Listed here are the gap between filled and empty levels and maximum atomic spin moment of 9 germanium-doped crystals. All values were obtained from HSE06@PBE calculations run in GPAW. All structures were relaxed with PBEsol before these calculations were carried out.

<table>
<tr><th>crystal</th><th>crystal structure</th><th>defect</th><th>gap between filled and empty levels (eV)</th><th>max. spin moment of an atom (μB)</th></tr>
<tr><td>GaNO4</td><td>I-4</td><td>Ge-doped, cell of 24 atoms</td><td>2.900</td><td>0.2</td></tr>
<tr><td>LaB2ClO4</td><td>P-1</td><td>Ge-doped, cell of 32 atoms</td><td>1.649</td><td>0.2</td></tr>
<tr><td>Si3N4</td><td>P31c</td><td>Ge-doped, cell of 28 atoms</td><td>1.425</td><td>0.2</td></tr>
<tr><td>LuAl3O6</td><td>R3</td><td>Ge-doped, cell of 40 atoms</td><td>1.374</td><td>0.2</td></tr>
<tr><td>LiAlO2</td><td>R-3m</td><td>Ge-doped, +1% biaxial strain in the (0001) plane, cell of 52 atoms</td><td>1.368</td><td>0.3</td></tr>
<tr><td>AlBN2</td><td>Pmc2_1</td><td>Ge-doped, cell of 32 atoms</td><td>1.297</td><td>0.1</td></tr>
<tr><td>Al2O3</td><td>R-3c</td><td>Ge-doped, cell of 40 atoms</td><td>1.269</td><td>0.3</td></tr>
<tr><td>CsRbLiInCl6</td><td>F-43m</td><td>Ge-doped, cell of 40 atoms</td><td>0.803</td><td>0.2</td></tr>
<tr><td>InBiS3</td><td>–</td><td>Ge-doped, sheet, cell of 35 atoms</td><td>0.782</td><td>0.1</td></tr>
</table>

In terms of gap between filled and empty levels, Ge-doped GaNO4 comes out on top with 2.900 eV, and Ge-doped InBiS3 at the bottom with 0.782 eV. No consistent tendency linking maximum atomic spin moment to gap between filled and empty levels can be made out from these data. Averaged over the 3 crystals that contain nitrogen, the gap between filled and empty levels comes to 1.874 eV, while the other crystals give a mean of 1.208 eV.